Table of defect formation energy and maximum gap near the Fermi level, calculated with PBE in SIESTA, covering 12 point defects in crystals that contain oxygen.

| crystal | crystal structure | defect | defect formation energy (eV) | max. gap near the Fermi level (eV) |
|---|---|---|---|---|
| ScAlO3 | R3c | Sc-on-Al antisite, cell of 40 atoms | -0.93 | 4.465 |
| MgZn2O3 | P2/m | H interstitial, cell of 49 atoms | 2.02 | 1.331 |
| MgZnO2 | R-3m | Zn-on-Mg antisite, −1.6% biaxial strain in the (0001) plane, cell of 28 atoms | 2.70 | 2.326 |
| SiO2 | P6_322 | O interstitial, cell of 37 atoms | 2.77 | 4.135 |
| LiMg6GaO8 | P4/mmm | Ga-on-Mg antisite (site 3 of 3), cell of 32 atoms | 3.96 | 1.923 |
| HfSnO4 | Cmmm | Sn-on-Hf antisite, cell of 24 atoms | 6.24 | 1.750 |
| MgCdSn2O6 | Cm | Sn vacancy (site 2 of 2), cell of 29 atoms | 10.04 | 0.911 |
| MgO | P6_3/mmc | Mg interstitial, cell of 33 atoms | 11.51 | 3.022 |
| TaAgO3 | R-3c | Ag-on-Ta antisite, cell of 30 atoms | 11.93 | 1.557 |
| La3YO6 | P3m1 | La vacancy (site 1 of 3), cell of 29 atoms | 12.51 | 3.812 |
| MgZnW2O8 | P2 | W vacancy (site 2 of 2), cell of 23 atoms | 16.75 | 2.210 |
| Hf2SiGeO8 | I-4 | Hf vacancy (site 2 of 2), cell of 23 atoms | 17.24 | 4.567 |

Sorting by maximum gap near the Fermi level does not put the defect formation energy in any recognisable order. For the 6 entries that contain magnesium, the mean maximum gap near the Fermi level comes to 1.954 eV, against 3.381 eV for the others. The largest maximum gap near the Fermi level in the table is that of the Hf vacancy in Hf2SiGeO8 (4.567 eV), the smallest that of the Sn vacancy in MgCdSn2O6 (0.911 eV). Note on defects: neutral, and energies for atoms swapped with the pure elements.